Here are 13 films with (0001) faces, each with its density of states near the Fermi level and work function. None of these numbers is measured. They come from PBEsol calculations that I ran in Quantum ESPRESSO.

\begin{tabular}{lrrrr}
\hline
crystal & crystal structure & film & DOS within 0.2 eV of the Fermi level (states/eV per atom) & work function (eV) \\
\hline
Zr3CN(0001) & – & 10 Å, C at the surface & 0.7 & 4.6 \\
Sn2Pb3(0001) & – & 15 Å, Sn at the surface & 0.6 & 4.0 \\
ReW3(0001) & R-3m & 4.5 Å & 1.2 & 4.1 \\
Ti3Sn(0001) & P6\_3/mmc & 9.4 Å & 1.5 & 4.4 \\
Mg2AuHg(0001) & – & 8 Å, Hg at the surface & 0.4 & 4.3 \\
Zr3Nb2(0001) & – & 13 Å, Nb at the surface & 1.7 & 4.4 \\
Ag(0001) & P6\_3/mmc & 11.7 Å & 0.3 & 4.6 \\
Nb2WMo2(0001) & R-3m & 13.8 Å & 0.8 & 4.0 \\
Li(0001) & – & 15 Å, Li at the surface & 0.5 & 3.3 \\
HfCu2P2(0001) & P-3m1 & 18.2 Å & 0.1 & 4.5 \\
Al3Ni2(0001) & P-3m1 & 14.6 Å & 0.3 & 4.3 \\
YZr(0001) & – & 11 Å, Zr at the surface & 2.0 & 4.0 \\
NaBi3(0001) & P6\_3/mmc & 5.6 Å & 0.6 & 3.6 \\
\hline
\end{tabular}

Here the work function and the density of states near the Fermi level appear to go their own ways.